### Minimum direct gap, electron affinity and ionisation energy across films that contain zinc

Below, 13 films that contain zinc are compared by their minimum direct gap, electron affinity and ionisation energy. Every entry is a calculated result, obtained with PBE in SIESTA. The structures were not relaxed at the level used here. They were relaxed beforehand with PBEsol.

```
crystal	crystal structure	film	minimum direct gap (eV)	electron affinity (eV)	ionisation energy (eV)
ZnS(11-20)	P6_3mc	5.7 Å	3.2	3.1	6.2
ZnPtAs2(11-20)	R3m	4.0 Å	0.7	4.5	4.9
Zn5Te2S3(100)	C2	13.4 Å	1.3	3.9	5.2
ZnBe3O4(110)	Amm2	6.4 Å	2.7	3.3	6.1
Zn3CdHgS5(11-20)	R3m	3.9 Å	2.7	3.3	6.0
Mg4ZnO5(100)	C2/m	17.2 Å	0.2	3.8	4.0
Zn2TeS(11-20)	R3m	4.0 Å	3.1	2.6	5.7
MgZnHgTe3(100)	Imm2	11.2 Å	1.5	3.6	5.1
Zn5TeSe2S2(11-20)	R3m	4.0 Å	3.2	2.4	5.7
Zn5TeSe3S(010)	Imm2	4.0 Å	2.4	2.8	5.2
ZnSiN2(100)	Pna2_1	5.2 Å	2.6	3.1	5.5
ZnSe2(110)	Pa-3	8.8 Å	1.1	4.2	5.2
ZnGeN2(100)	Pna2_1	13.6 Å	1.2	4.0	5.2
```

Averaged over the 6 crystals that contain sulfur, the minimum direct gap is 2.6 eV. The remaining crystals average 1.4 eV. A larger minimum direct gap usually goes together with a higher ionisation energy in this table. The tendency does not hold for MgZnHgTe3(100) and ZnSe2(110): MgZnHgTe3(100) has the larger minimum direct gap, 1.5 eV against 1.1 eV, but a lower ionisation energy, 5.1 eV against 5.2 eV.